### Calculated lattice parameter a, Poisson's ratio and Debye temperature for crystals of space group Pm

The table below lists lattice parameter a, Poisson's ratio and Debye temperature for 8 crystals of space group Pm, calculated with Stillinger-Weber in LAMMPS.

| crystal | a (Å) | Poisson's ratio | elastic Debye temperature (K) |
|---|---|---|---|
| Zn4CdHgS6 | 6.78 | 0.33 | 304 |
| ZnCd3Te2S2 | 7.47 | 0.28 | 256 |
| Cd3Hg3Te4S2 | 7.64 | 0.32 | 182 |
| Cd2Hg2Se3S | 6.96 | 0.29 | 217 |
| Zn8TeSe2S5 | 6.82 | 0.32 | 323 |
| Zn3Cd2HgS6 | 6.85 | 0.33 | 286 |
| ZnCd4HgTe6 | 7.85 | 0.31 | 182 |
| Cd5TeSe3S | 7.46 | 0.26 | 248 |

The 5 entries that contain zinc have an average Debye temperature of 270 K, compared with 216 K for all other entries. Debye temperature generally runs against lattice parameter a: crystals whose lattice parameter a is larger mostly have a lower Debye temperature. An exception: ZnCd3Te2S2 has a lattice parameter a of 7.47 Å against 6.96 Å for Cd2Hg2Se3S, so the larger value, but a Debye temperature of 256 K against 217 K, which is higher. These calculations do not show whether all of these crystals can be made. Some exist only on paper.